Listed below are the formation energy, volume per atom and density of 14 crystals of space group Pmm2 that contain arsenic, as calculated with PBEsol in VASP 6.6.1. The mean atomic mass is not a result of the calculations. It follows directly from the chemical formula.

```
crystal        formation energy (eV/atom)  volume per atom (Å³)  mean atomic mass (u)  density (g/cm³)
Al2In2SbAsP2                      -0.2508                 25.44                  67.8             4.42
Ba2CoAgAs2                        -0.6078                 25.33                  98.6             6.46
In4Sb2AsP                         -0.1072                 30.53                 101.1             5.50
Al2In4Sb3As3                      -0.1469                 29.44                  91.9             5.19
GaSb3As3P                          0.0101                 23.45                  86.3             6.11
YSc3AlInAs6                       -0.8784                 20.97                  67.9             5.38
AlCd3Pt3As                        -0.3246                 16.97                 128.0            12.53
Al5InAs4N2                        -0.3899                 18.62                  48.1             4.29
Al2GaInSb2As2                     -0.1827                 27.12                  79.0             4.84
Co2Ni2AsP3                        -0.4804                 12.26                  50.4             6.83
GaInBiAs                          -0.0376                 29.82                 117.1             6.52
Al3Ga3As2N4                       -0.5504                 14.12                  41.3             4.86
Ga5BSb5As                          0.0380                 25.67                  86.9             5.62
Nb2AsP                            -0.9164                 16.35                  72.9             7.41
```

Of all entries, In4Sb2AsP has the largest volume per atom (30.53 Å³) and Co2Ni2AsP3 the smallest (12.26 Å³). Crystals with a larger volume per atom mostly have a higher formation energy as well, though the rule does not hold for every pair. Against this tendency, Ba2CoAgAs2 has a larger volume per atom than AlCd3Pt3As (25.33 Å³ against 16.97 Å³) but a lower formation energy (-0.6078 eV/atom against -0.3246 eV/atom). With a volume per atom of 27.12 Å³ against 23.45 Å³ for GaSb3As3P, Al2GaInSb2As2 has the larger volume per atom of the two. Here too the tendency fails, since the formation energy of Al2GaInSb2As2 (-0.1827 eV/atom) is lower than that of GaSb3As3P (0.0101 eV/atom).